Below are calculated values of the density and volume per atom for 19 crystals of space group P-4m2, obtained with PET-MAD-S 1.6+D3(BJ) in UPET. The column of mean atomic masses is derived from the formulas, not from the calculations.

```
crystal      density (g/cm³)  volume per atom (Å³)  mean atomic mass (u)
SiC3                     3.4                   7.9                  16.0
AlBN2                    3.4                   8.0                  16.5
TaAlO4                   7.7                   9.8                  45.3
GaAlN2                   4.8                  10.8                  31.2
LuNbO4                   8.4                  10.9                  55.3
YTaO4                    8.2                  11.2                  55.6
LaTaO4                   8.6                  12.3                  64.0
Sc2AlInN4                4.4                  13.6                  36.0
B2SbP                    5.0                  14.4                  43.6
AlBAs2                   4.4                  17.8                  46.9
Be2TeSe                  4.8                  19.5                  56.1
CuAgBr2                  5.7                  24.2                  82.8
Ga3CuAs2Te2              5.7                  24.6                  84.7
Zn2TeSe                  5.6                  25.1                  84.3
AlInAs2                  4.8                  25.1                  72.9
CdHgS2                   6.2                  25.4                  94.3
Hg2TeSe                  7.9                  32.0                 151.9
HgICl                    5.9                  33.8                 121.0
ZnPbTe2                  6.0                  36.5                 131.9
```

- ZnPbTe2 stands out with the largest volume per atom, 36.5 Å³, whereas the smallest value, 7.9 Å³, is found for SiC3.
- As a rule, though not in every case, the crystals with a larger volume per atom are also those with a higher mean atomic mass.
- A counterexample is Sc2AlInN4, whose volume per atom (13.6 Å³) is larger than that of LuNbO4 (10.9 Å³) but whose mean atomic mass (36.0 u) is lower than the value for LuNbO4 (55.3 u).
- The comparison of B2SbP and YTaO4 does not fit the tendency either, since B2SbP has the larger volume per atom, 14.4 Å³ against 11.2 Å³, while its mean atomic mass is lower, 43.6 u against 55.6 u for YTaO4.
- Taken as a group, the 3 crystals that contain mercury average 30.4 Å³ in volume per atom, against 17.0 Å³ for all other entries.